Using VASP with HSE06, I calculated the minimum direct gap, volume per atom and formation energy of 14 crystals that contain aluminium, as listed below.

| crystal | structure | minimum direct gap (eV) | volume per atom (Å³) | formation energy (eV/atom) |
|---|---|---|---|---|
| AlAgTe2 | P-4m2 | 1.447 | 30.8 | -0.4685 |
| Al3Ga2InSb6 | P3m1 | 0.622 | 30.1 | -0.2426 |
| AlAgSe2 | P-4m2 | 1.829 | 24.7 | -0.7394 |
| AlAuHg2S4 | I-42m | 0.971 | 23.4 | -0.4519 |
| Al3CuAs2Se2 | P-4m2 | 2.080 | 22.4 | -0.7192 |
| AlGa2As2P | Imm2 | 2.223 | 22.0 | -0.5428 |
| AlAg2BSe4 | I-4 | 2.446 | 21.9 | -0.4592 |
| LaAlS3 | R-3c | 2.206 | 20.3 | -1.7181 |
| AlCuSeS | I2_12_12_1 | 2.664 | 20.2 | -0.8877 |
| InAlN2 | Pna2_1 | 2.828 | 12.7 | -0.7518 |
| YAlIn2N4 | Cmmm | 1.534 | 11.9 | -0.5814 |
| AlBiO3 | R3c | 4.217 | 11.1 | -2.1344 |
| AlAgO2 | P3m1 | 3.438 | 10.7 | -2.0049 |
| AlBiO3 | R-3c | 3.725 | 10.7 | -2.0996 |

There was a general tendency for a larger minimum direct gap to go with a lower formation energy. This did not hold for AlAg2BSe4 compared with AlAgSe2. With a larger minimum direct gap of 2.446 eV against 1.829 eV, AlAg2BSe4 still had a higher formation energy, -0.4592 eV/atom against -0.7394 eV/atom. For the 3 crystals that contain oxygen, the formation energy averaged -2.0796 eV/atom, compared with -0.6875 eV/atom for the remaining ones. AlGa2As2P and LaAlS3 had nearly the same minimum direct gap (2.223 eV and 2.206 eV) but clearly different formation energy: -0.5428 eV/atom against -1.7181 eV/atom.